**Calculated maximum gap near the Fermi level and defect formation energy of oxygen vacancies**

We report here the maximum gap near the Fermi level and defect formation energy of 8 oxygen vacancies, each calculated with PBEsol in CP2K.

```
crystal    crystal structure                                               defect  max. gap near the Fermi level (eV)  defect formation energy (eV)
SiO2                  P3_121                          O vacancy, cell of 26 atoms                                5.42                          5.28
Hf3GeO8                   C2            O vacancy (site 4 of 4), cell of 23 atoms                                4.00                          4.16
CaTi2PbO6               Pmm2            O vacancy (site 4 of 4), cell of 29 atoms                                1.53                          4.87
CdSb2O6                P-31m                          O vacancy, cell of 26 atoms                                1.30                          2.83
HfO2                  P2_1/c            O vacancy (4-fold site), cell of 23 atoms                                2.16                          1.03
Mg5CdO6                 C2/m  O vacancy (next to 2 Cd and 4 Mg), cell of 23 atoms                                2.01                          4.39
TaNbO5                    Pm  O vacancy (next to 1 Nb and 2 Ta), cell of 27 atoms                                1.79                          6.00
SrO                rock salt                          O vacancy, cell of 31 atoms                                2.36                          0.90
```

Within this set, the defect formation energy shows no evident dependence on the maximum gap near the Fermi level. The maximum gap near the Fermi level ranges from 1.30 eV for the O vacancy in CdSb2O6 to 5.42 eV for the O vacancy in SiO2. The defects are neutral, and their energies refer to atoms exchanged with the pure elements.